## Results for point defects in crystals that contain sulfur, maximum atomic spin moment and maximum gap near the Fermi level

For 9 point defects in crystals that contain sulfur, the maximum atomic spin moment and maximum gap near the Fermi level were computed with PBE0 in VASP. The table shows them. Before these calculations, the structures were relaxed with PBE+D3(BJ), a different method.

```
crystal   crystal structure                                      defect  max. spin moment of an atom (μB)  max. gap near the Fermi level (eV)
AlPSe2S2                P-4                 P vacancy, cell of 23 atoms                             0.159                               1.888
SbSBr                  Pnma          S-on-Br antisite, cell of 24 atoms                             0.344                               1.620
W2TeS3                 P3m1   S vacancy (site 3 of 3), cell of 23 atoms                             0.003                               1.078
WS2                P6_3/mmc                  Fe-doped, cell of 24 atoms                             2.913                               0.975
TiSnS4                 P3m1                   V-doped, cell of 24 atoms                             1.230                               0.913
WSeS                  P-6m2  W vacancy (next to 6 Se), cell of 23 atoms                             0.000                               0.672
MoS2               P6_3/mmc                  Re-doped, cell of 24 atoms                             0.345                               0.660
WMoTe2S2              P-6m2                 S vacancy, cell of 23 atoms                             0.006                               0.589
SnS2                 P6_3mc                                    6.25% As                             0.284                               0.519
```

Fe-doped WS2 has the largest maximum atomic spin moment in the table (2.913 μB). The smallest maximum atomic spin moment belongs to the W vacancy in WSeS (0.000 μB). In this table the maximum atomic spin moment and the maximum gap near the Fermi level show no clear relation. The S-on-Br antisite in SbSBr and Re-doped MoS2 show that a similar maximum atomic spin moment need not mean a similar maximum gap near the Fermi level: 0.344 μB and 0.345 μB, but 1.620 eV and 0.660 eV.